The following data cover 14 films with (10-10) faces. Their ionisation energy, electron affinity and minimum direct gap were calculated with HSE06, using VASP 6.6.1. The geometries were taken from an earlier relaxation with PBE.

\begin{tabular}{lrrrrr}
\hline
crystal & crystal structure & film & ionisation energy (eV) & electron affinity (eV) & minimum direct gap (eV) \\
\hline
AlP(10-10) & wurtzite & 13.5 Å & 6.15 & 3.7 & 2.690 \\
ScAl3O6(10-10) & P-3m1 & 8.2 Å & 7.36 & 2.7 & 4.687 \\
LiCl(10-10) & wurtzite & 3.4 Å & 8.63 & 1.4 & 7.286 \\
InN(10-10) & wurtzite & 15.5 Å & 5.73 & 4.9 & 0.781 \\
InSb(10-10) & wurtzite & 8.1 Å & 4.98 & 3.7 & 1.285 \\
SnPb2Te2Se(10-10) & P-3m1 & 11.8 Å & 4.74 & 3.9 & 0.879 \\
Sc2InN3(10-10) & P-3m1 & 11.3 Å & 4.14 & 3.3 & 0.943 \\
MgO(10-10) & P6\_3/mmc & 9.1 Å & 6.38 & 1.9 & 4.453 \\
Si5SnC6(10-10) & P31m & 14.3 Å & 6.39 & 3.8 & 2.998 \\
Hg2SeS(10-10) & P6\_3mc & 7.5 Å & 5.99 & 4.9 & 1.115 \\
AlN(10-10) & wurtzite & 8.1 Å & 6.44 & 2.7 & 3.781 \\
MgZnSe2(10-10) & P6\_3mc & 3.6 Å & 6.64 & 3.1 & 3.526 \\
NaS(10-10) & P-62m & 4.4 Å & 4.17 & 1.9 & 2.450 \\
HgS(10-10) & wurtzite & 14.7 Å & 6.13 & 5.1 & 1.031 \\
\hline
\end{tabular}

The largest electron affinity in the table belongs to HgS(10-10), at 5.1 eV, and the smallest to LiCl(10-10), at 1.4 eV. There is a general tendency for a larger minimum direct gap to be accompanied by a smaller electron affinity. One departure from the tendency involves Si5SnC6(10-10) and Sc2InN3(10-10). Although Si5SnC6(10-10) has the larger minimum direct gap of the two, at 2.998 eV against 0.943 eV, its electron affinity of 3.8 eV is larger than the 3.3 eV of Sc2InN3(10-10).